We ran PBEsol calculations in Quantum ESPRESSO on 14 crystals of three elements and collected their Debye temperature, density, shear modulus and mean nearest-neighbour distance in the table below.

```
crystal          structure  elastic Debye temperature (K)  density (g/cm³)  shear modulus (GPa)  mean nearest-neighbour distance (Å)
Cs2RbCl3             P-3m1                          170.2              3.9                 10.5                                3.443
Ba3GeSe4             Pm-3m                          216.0              5.1                 22.1                                3.194
NaLi3I4              Pm-3m                          192.4              4.1                 12.8                                3.027
Sc4Bi3Sb             Pm-3m                          238.1              7.5                 33.6                                2.954
Ge2SeS                R-3m                          377.0              5.3                 51.4                                2.706
GaIn3As4             P-43m                          251.2              5.5                 28.3                                2.539
ZnHgS2               P-4m2                          228.9              6.2                 22.8                                2.385
TaNbN2                Imm2                          702.0             11.8                259.7                                2.213
Ti2SiN            P6_3/mmc                          735.4              4.8                124.0                                2.211
CaZn3O4              Pm-3m                          553.1              5.8                 78.5                                2.202
BaWO3     cubic perovskite                          461.3              9.4                100.3                                2.181
InAlN2               P-4m2                          536.5              5.5                 78.6                                1.975
Al4PN3                 R3m                          683.0              3.0                 68.5                                1.946
Ti2VB6                R-3m                         1196.7              4.8                260.4                                1.929
```

Of all the entries, Ti2VB6 has the highest Debye temperature, at 1196.7 K, and Cs2RbCl3 has the lowest, at 170.2 K. On the whole, the Debye temperature goes up as the shear modulus goes up. Expect some exceptions.

For BaWO3 and Al4PN3 the rule breaks down. The shear modulus is 100.3 GPa for BaWO3 and 68.5 GPa for Al4PN3, while the Debye temperature is 461.3 K for BaWO3 and 683.0 K for Al4PN3, so the Debye temperature of BaWO3 is lower. If we take only the 4 crystals that contain nitrogen, the Debye temperature averages 664.2 K. Over the remaining crystals it averages 388.5 K. For TaNbN2 the shear modulus is 259.7 GPa and the Debye temperature is 702.0 K. For Ti2VB6 the shear modulus is almost the same, 260.4 GPa, but the Debye temperature is 1196.7 K.